Calculated density and lattice parameter a for crystals of space group F-43m that contain cadmium

This file covers 7 crystals of space group F-43m that contain cadmium. Their density and lattice parameter a are results of calculations with r2SCAN in the unnamed plane-wave code, not measured values. The mean atomic mass is determined by the formula and is therefore independent of the method used.

```
crystal	mean atomic mass (u)	density (g/cm³)	a (Å)
Li2CdPt	80.3	8.4	6.323
Na2CdSi	46.6	3.8	6.881
LiCdAuSn	108.8	9.4	6.747
MgIn4CdO8	51.7	6.4	9.081
Mg2TlCd	91.3	6.5	7.215
Cd4SiSnO8	51.7	6.7	8.950
CdAu5	182.9	15.8	7.726
```

Of the crystals listed, CdAu5 has the highest density (15.8 g/cm³) and Na2CdSi the lowest (3.8 g/cm³). The mean atomic mass and the density broadly increase together: where the mean atomic mass is higher, the density is usually higher.

One case that departs from this is Mg2TlCd, whose mean atomic mass of 91.3 u exceeds the 80.3 u of Li2CdPt, while its density of 6.5 g/cm³ is lower than the 8.4 g/cm³ of Li2CdPt. That Mg2TlCd is less dense than Li2CdPt while having heavier atoms is explained by the space they occupy. Each atom of Mg2TlCd takes up 23.47 Å³, against 15.80 Å³ in Li2CdPt.